This table gathers calculated shear modulus, transverse speed of sound and maximum zone-centre phonon frequency without LO shift for 15 crystals of three elements. The calculations were done in UPET 0.3.1 with PET-OMAD-S.

```
crystal           structure  shear modulus (GPa)  transverse speed of sound (km/s)  max. phonon at Γ, no LO shift (cm⁻¹)
LuZnSn         half-Heusler                15.57                              1.33                                 174.4
Sb4Te3Se3               P-1                16.33                              1.60                                 178.6
BaGa3Pt                I4mm                26.57                              1.78                                 185.9
LaInGe             P6_3/mmc                26.66                              1.96                                 217.5
Mg3Cd5Te8                Cm                11.47                              1.50                                 257.8
Cd3HgS4               P-4m2                16.14                              1.70                                 281.7
LiSbS2                 R-3m                22.64                              2.37                                 287.4
Na2PtS2                Immm                11.04                              1.46                                 352.0
Al2InAs3               P3m1                30.58                              2.63                                 357.3
Si2Ge3Sn             Pmn2_1                35.60                              2.77                                 384.8
SrMg4Si3             P4/mmm                38.51                              3.86                                 401.9
HfMoSi                P-62m                91.41                              2.97                                 412.4
SrTaO3     cubic perovskite                73.83                              3.02                                 642.5
Sc5AlN6                 R32                76.06                              4.54                                 657.3
BiPO4                I4_1/a                37.08                              2.27                                 930.1
```

On the whole, the transverse speed of sound goes up with the maximum zone-centre phonon frequency without LO shift: where the maximum zone-centre phonon frequency without LO shift is higher, the transverse speed of sound tends to be higher too. Not every pair fits. Na2PtS2 has a maximum zone-centre phonon frequency without LO shift of 352.0 cm⁻¹ and BaGa3Pt one of 185.9 cm⁻¹, so the maximum zone-centre phonon frequency without LO shift of Na2PtS2 is higher, but the transverse speed of sound of Na2PtS2 is lower: 1.46 km/s, compared with 1.78 km/s for BaGa3Pt. The highest maximum zone-centre phonon frequency without LO shift belongs to BiPO4 (930.1 cm⁻¹). The lowest maximum zone-centre phonon frequency without LO shift belongs to LuZnSn (174.4 cm⁻¹).